**Calculated effective hole mass, band gap and volume per atom of crystals of space group P2_1/c**

For this numerical experiment the effective hole mass, band gap and volume per atom of 6 crystals of space group P2_1/c were calculated with LDA, using SIESTA, and the results are collected in the following table. The mean atomic mass is included for comparison. It follows from the formula and is not an outcome of the calculations.

| crystal | hole mass (mₑ) | mean atomic mass (u) | band gap (eV) | volume per atom (Å³) |
|---|---|---|---|---|
| IrAs2 | 0.50 | 114.02 | 0.8 | 17.3 |
| Sn3O4 | 1.25 | 60.02 | 1.8 | 15.8 |
| SnSiO4 | 1.47 | 35.13 | 1.9 | 9.7 |
| ZrHfO4 | 2.05 | 55.62 | 3.6 | 12.3 |
| ZrTiO4 | 2.60 | 33.85 | 2.1 | 11.2 |
| YNbO4 | 4.18 | 40.97 | 2.1 | 12.7 |

At the upper end of the volume per atom values stands IrAs2 with 17.3 Å³, and at the lower end stands SnSiO4 with 9.7 Å³. The mean atomic mass and the volume per atom broadly rise together: crystals whose mean atomic mass is higher usually also have a larger volume per atom. Not all crystals follow the trend, as SnSiO4 and ZrTiO4 show. The mean atomic mass is higher for SnSiO4 (35.13 u versus 33.85 u), but the volume per atom of SnSiO4, 9.7 Å³, is smaller than that of ZrTiO4, 11.2 Å³.